## Tellurium-doped crystals: distance to the site's neighbours, change in volume per atom and maximum gap near the Fermi level

Values: distance to the site's neighbours, change in volume per atom and maximum gap near the Fermi level of 6 tellurium-doped crystals, obtained from HSE06 calculations run in the unnamed plane-wave code.

```
crystal   crystal structure                      defect  mean distance to neighbours (Å)  change in volume (%)  max. gap near the Fermi level (eV)
InSb               wurtzite  Te-doped, cell of 36 atoms                            2.951                 1.162                                 0.2
GaCdSbSe                R3m  Te-doped, cell of 52 atoms                            2.795                 0.742                                 0.8
CuPN2                 I-42d  Te-doped, cell of 32 atoms                            2.371                 6.074                                 0.9
SiC                    P3m1  Te-doped, cell of 40 atoms                            2.112                 2.632                                 1.9
CaF2               fluorite  Te-doped, cell of 24 atoms                            2.543                 5.038                                 3.1
MgSe            zinc blende  Te-doped, cell of 54 atoms                            2.738                 0.938                                 3.4
```

Of all entries, Te-doped InSb has the largest distance to the site's neighbours, at 2.951 Å, while Te-doped SiC has the smallest, at 2.112 Å. Crystals with a larger distance to the site's neighbours mostly have a smaller change in volume per atom. Te-doped InSb goes against this: its distance to the site's neighbours is larger than that of Te-doped GaCdSbSe (2.951 Å against 2.795 Å), yet its change in volume per atom is larger (1.162 % against 0.742 %).